Table below has 12 crystals that contain nickel. Columns: elastic constant C11, elastic constant C33, bulk modulus and formation energy. All values calculated with PET-OMat-S in UPET.

```
crystal      structure  C11 (GPa)  C33 (GPa)  bulk modulus (GPa)  formation energy (eV/atom)
CoNi2Pd            R3m      320.0     335.75               183.3                      0.0744
CoNiPd            P3m1      314.2     333.97               181.7                      0.0654
CoNi2Pd2           R3m      301.7     325.54               181.0                      0.0659
TaCoNiSi2        I-4m2      273.7     318.95               199.4                     -0.4889
Co2Ni2CuPd        P3m1      311.2     315.91               175.8                      0.0777
Co2NiMo2Si4       P3m1      230.6     285.10               176.3                     -0.1644
Co4NiSi10         R-3m      263.8     265.98               167.8                     -0.4404
Hf2CoNi3Si4      P-4m2      243.9     260.43               176.4                     -0.7458
Ti4NiPt3Ge4        R3m      236.4     254.91               147.9                     -0.8117
GdCo3Ni2        P6/mmm      206.4     242.17               133.3                     -0.1553
CoNiPtSi3          R3m      185.6     145.22               148.2                     -0.3602
Ni2HgSe3         P-3m1       90.2      51.84                43.0                     -0.2620
```

Most crystals here follow one pattern. The higher the bulk modulus, the higher the elastic constant C33. A few break it. TaCoNiSi2 is an exception with respect to CoNiPd. Its bulk modulus is higher (199.4 GPa against 181.7 GPa), but its elastic constant C33 is lower (318.95 GPa against 333.97 GPa).

Hf2CoNi3Si4 and Co2Ni2CuPd are another exception. Hf2CoNi3Si4 has the higher bulk modulus (176.4 GPa against 175.8 GPa), but its elastic constant C33 is lower (260.43 GPa against 315.91 GPa). For bulk modulus, TaCoNiSi2 is at the top with 199.4 GPa and Ni2HgSe3 at the bottom with 43.0 GPa.